## Results for crystals that contain phosphorus: density and volume per atom

Listed below are 8 crystals that contain phosphorus together with their density and volume per atom. Each value is the result of a PBEsol calculation performed in VASP.

```
crystal,structure,density (g/cm³),volume per atom (Å³)
Cd4AsPCl2,P1,4.662,27.89
In2PN,Cm,5.708,19.97
LiCu4As2P,P4/mmm,4.845,18.94
TaNbP2,P-6m2,8.974,15.53
Lu4PN3,Pm-3m,10.735,14.94
AlGa2InPN3,Pm,5.219,14.09
Na3MnPCO7,P2_1/m,2.990,11.91
MgCo6P4,P-6m2,6.880,11.01
```

No clear relation between the volume per atom and the density can be seen in this table. The density is obtained as the mean atomic mass divided by the volume per atom. With the mass in u and the volume in Å³, multiplication by 1.6605 gives the density in g/cm³. The highest density in the table belongs to Lu4PN3 (10.735 g/cm³), the lowest to Na3MnPCO7 (2.990 g/cm³).